Calculated density and maximum zone-centre phonon frequency without LO shift of crystals of space group Pmmn

This entry collects 16 crystals of space group Pmmn. For each one, the density and maximum zone-centre phonon frequency without LO shift were calculated with MACE-MPA-0, and the runs were done in MACE.

\begin{tabular}{lrr}
\hline
crystal & density (g/cm³) & max. phonon at Γ, no LO shift (cm⁻¹) \\
\hline
TiTaC2 & 9.8 & 679 \\
Pb2SeS & 7.6 & 188 \\
CrAl2N3 & 4.8 & 655 \\
HfMoN2 & 11.5 & 458 \\
HgTe4S & 6.5 & 205 \\
HfNbSi2 & 8.2 & 374 \\
Ge2SeS & 4.8 & 227 \\
MgCdO2 & 6.0 & 483 \\
ZrNbC2 & 7.1 & 639 \\
Sn2SeS & 5.5 & 184 \\
TiAlN2 & 4.7 & 658 \\
HfVN2 & 10.4 & 549 \\
TiNi2Ge & 7.8 & 272 \\
MgPbS2 & 5.4 & 260 \\
CaZnO2 & 4.7 & 476 \\
VPd4Si & 9.5 & 282 \\
\hline
\end{tabular}

At 679 cm⁻¹, TiTaC2 tops the table in maximum zone-centre phonon frequency without LO shift, while Sn2SeS sits at the bottom with 184 cm⁻¹. Knowing the maximum zone-centre phonon frequency without LO shift of a crystal here tells you little about its density, because the two do not track each other in any clear way. Along the series Ge2SeS 227 cm⁻¹, Sn2SeS 184 cm⁻¹, Pb2SeS 188 cm⁻¹, only one element changes, moving down a group of the periodic table, but the maximum zone-centre phonon frequency without LO shift neither rises nor falls all the way. A mean maximum zone-centre phonon frequency without LO shift of 213 cm⁻¹ is found for the 5 crystals that contain sulfur, against 502 cm⁻¹ for the remaining ones.